### Single layers: ionisation energy, electron affinity and band gap

The table below lists the ionisation energy, electron affinity and band gap of 8 single layers, all calculated with LDA in GPAW. Before these calculations, the structures were relaxed with a different method, HSE06+D3.

<table>
<tr><th>crystal</th><th>ionisation energy (eV)</th><th>electron affinity (eV)</th><th>band gap (eV)</th></tr>
<tr><td>AsSe2</td><td>5.20</td><td>3.454</td><td>1.746</td></tr>
<tr><td>Ga2SnI6</td><td>6.22</td><td>4.029</td><td>2.191</td></tr>
<tr><td>SiBiTe3</td><td>5.33</td><td>3.986</td><td>1.341</td></tr>
<tr><td>InSiTe3</td><td>5.43</td><td>4.650</td><td>0.782</td></tr>
<tr><td>PdPt3S8</td><td>6.51</td><td>5.264</td><td>1.242</td></tr>
<tr><td>Al2Se5</td><td>5.37</td><td>3.921</td><td>1.447</td></tr>
<tr><td>Sb2Te2Se</td><td>5.08</td><td>4.497</td><td>0.588</td></tr>
<tr><td>CaCl2O4</td><td>4.63</td><td>1.418</td><td>3.216</td></tr>
</table>

Of the crystals in the table, CaCl2O4 has the largest band gap, at 3.216 eV, and Sb2Te2Se has the smallest band gap, at 0.588 eV. As a rule of thumb for this table, the band gap is smaller in crystals whose electron affinity is larger. Not every pair fits. Ga2SnI6 has an electron affinity of 4.029 eV and Al2Se5 one of 3.921 eV, so the electron affinity of Ga2SnI6 is larger, but the band gap of Ga2SnI6 is larger: 2.191 eV, compared with 1.447 eV for Al2Se5.